Crystals that contain manganese: density of states near the Fermi level, maximum atomic orbital moment and net spin moment per atom

VASP 6.6.1 was used with LDA+SOC to calculate the density of states near the Fermi level, maximum atomic orbital moment and net spin moment per atom of the 8 crystals that contain manganese tabulated below. All structures were relaxed with r2SCAN in an earlier step, and were not relaxed again for these calculations. Please note that the mean atomic mass is fixed by the formula alone and is not one of the calculated quantities.

```
crystal	mean atomic mass (u)	DOS within 0.2 eV of the Fermi level (states/eV per atom)	max. orbital moment of an atom (μB)	net moment per atom (μB)
Mn6AlNi (Pm-3)	52	1.9	0.049	1.79
Mn3Ge (P6_3/mmc)	59	1.5	0.027	1.43
Mn2N (P-31m)	41	1.0	0.009	1.22
MnAu3 (Cu3Au type)	161	0.7	0.026	1.07
MnAg3 (Cu3Au type)	95	0.8	0.007	1.05
MnPt3 (Cu3Au type)	160	0.9	0.025	1.02
MnCu3 (Cu3Au type)	61	0.9	0.024	0.94
Mn2SiGe (P2_1)	53	0.9	0.029	0.49
```

Mn6AlNi has the highest density of states near the Fermi level of all entries, at 1.9 states/eV per atom. At the other end is MnAu3, with 0.7 states/eV per atom. As a rule, though not without exception, a higher density of states near the Fermi level is accompanied by a lower mean atomic mass in this set. The trend does not hold for Mn6AlNi and Mn2N. Although Mn6AlNi has the higher density of states near the Fermi level of the two (1.9 states/eV per atom versus 1.0 states/eV per atom), its mean atomic mass of 52 u is higher than that of Mn2N (41 u).